Minimum direct gaps, computed for crystals of three elements

Values of minimum direct gaps for 19 crystals of three elements are given below. They were computed with CP2K using optB88-vdW. The calculations use structures previously relaxed with PBE+D3(BJ). The column for mean atomic mass is computed from the formula alone.

\begin{tabular}{lrr}
\hline
crystal & mean atomic mass (u) & minimum direct gap (eV) \\
\hline
HfCl2F2 (Cmmm) & 57.5 & 3.281 \\
TaAsF8 (Cmmm) & 40.8 & 2.902 \\
AlB7N8 (Imm2) & 13.4 & 2.848 \\
Bi2SeO5 (Aem2) & 72.1 & 2.841 \\
MgSnO2 (Pm) & 43.8 & 1.823 \\
W2SeS3 (P-3m1) & 90.5 & 1.736 \\
Mo2SeS3 (P-3m1) & 61.2 & 1.595 \\
W2SeS3 (R3m) & 90.5 & 1.446 \\
Hf3Se2S4 (P-3m1) & 91.3 & 1.348 \\
Mo2SeS3 (R3m) & 61.2 & 1.319 \\
Re3Se4Cl (P-1) & 113.7 & 1.226 \\
MgCdTe2 (R3m) & 98.0 & 1.210 \\
ZrHf4Se10 (P-3m1) & 106.3 & 1.059 \\
W2TeSe3 (Imm2) & 122.0 & 0.953 \\
W2TeSe3 (Pmn2\_1) & 122.0 & 0.870 \\
BiSbS3 (P2\_1/m) & 85.4 & 0.538 \\
Hf3TiS8 (P2/m) & 70.0 & 0.387 \\
Ga2TeSe (R3m) & 86.5 & 0.255 \\
PbBi6Te10 (R-3m) & 161.0 & 0.176 \\
\hline
\end{tabular}

The largest value of minimum direct gap belongs to HfCl2F2 (3.281 eV), the smallest to PbBi6Te10 (0.176 eV). In most cases, the larger the minimum direct gap, the lower the mean atomic mass. The tendency does not hold for Hf3Se2S4 compared with Hf3TiS8. Although Hf3Se2S4 has the larger minimum direct gap (1.348 eV, against 0.387 eV for Hf3TiS8), its mean atomic mass of 91.3 u is higher than the 70.0 u of Hf3TiS8. Likewise, Re3Se4Cl (minimum direct gap 1.226 eV, mean atomic mass 113.7 u) and Ga2TeSe (minimum direct gap 0.255 eV, mean atomic mass 86.5 u) do not follow the tendency: Re3Se4Cl has the larger minimum direct gap, but its mean atomic mass is higher. Mean minimum direct gap: 0.693 eV for the 5 crystals that contain tellurium, 1.739 eV for the rest.